**Bulk modulus and mean nearest-neighbour distance in a set of crystals that contain zirconium**

Calculations with PET-OMAD-S in UPET provide the bulk modulus and mean nearest-neighbour distance of 11 crystals that contain zirconium, which are given in the table below.

```
crystal,bulk modulus (GPa),mean nearest-neighbour distance (Å)
ZrTa (Cmmm),124.91,2.8913
ZrTiTaAl5 (P4/mmm),109.50,2.8194
ZrRuSb (half-Heusler),130.91,2.7130
ZrSe2 (P2_1/c),56.59,2.6654
Zr3Ru2WSi3 (Amm2),185.39,2.5658
ZrB (rock salt),135.82,2.4326
MgZr2IN3 (P4/mmm),109.61,2.2923
Zr2Hf3N5 (R-3m),255.41,2.2398
ZrHfNbN3 (Imm2),260.32,2.2139
Zr2Nb2VN5 (R3m),258.87,2.1725
ZrSi5C6 (R3),193.15,1.9047
```

The bulk modulus ranges from 56.59 GPa for ZrSe2 to 260.32 GPa for ZrHfNbN3. In general, a higher bulk modulus goes together with a smaller mean nearest-neighbour distance. Compare ZrTa with ZrSe2. The bulk modulus is higher for ZrTa (124.91 GPa, against 56.59 GPa), while the mean nearest-neighbour distance of ZrTa is larger (2.8913 Å, against 2.6654 Å). For the 4 crystals that contain nitrogen, the bulk modulus averages 221.05 GPa, against 133.75 GPa for the other crystals. These calculations do not determine whether every crystal listed can be made. Several exist only on paper.